The table lists the surface energy and mean nearest-neighbour distance of 8 films that contain manganese, calculated with SevenNet-l3i5 in SevenNet.

| crystal | crystal structure | film | surface energy (J/m²) | mean nearest-neighbour distance (Å) |
|---|---|---|---|---|
| MgMnMo2N4(11-20) | P-3m1 | 4.3 Å | 1.805 | 1.980 |
| MnFeNi(11-20) | P3m1 | 3.7 Å | 2.199 | 2.306 |
| MnAlCo2(110) | Heusler | 4.0 Å | 2.086 | 2.393 |
| MnCoNiPt(110) | Pmm2 | 8.5 Å | 1.735 | 2.452 |
| MnAl2Co(110) | P4/mmm | 7.9 Å | 1.684 | 2.453 |
| ThMn2Ge2(100) | I4/mmm | 8.0 Å | 1.414 | 2.492 |
| MnNiSb(110) | half-Heusler | 10.3 Å | 1.212 | 2.544 |
| Mn3Sn(0001) | P6_3/mmc | 8.6 Å | 1.252 | 2.725 |

Values of the mean nearest-neighbour distance range from 1.980 Å for MgMnMo2N4(11-20) to 2.725 Å for Mn3Sn(0001). On the whole, the surface energy is lower where the mean nearest-neighbour distance is larger, although the tendency is not strict. The tendency does not hold for MnFeNi(11-20) compared with MgMnMo2N4(11-20). With mean nearest-neighbour distance values of 2.306 Å and 1.980 Å, their surface energies are 2.199 J/m² and 1.805 J/m², so the surface energy of MnFeNi(11-20) is higher.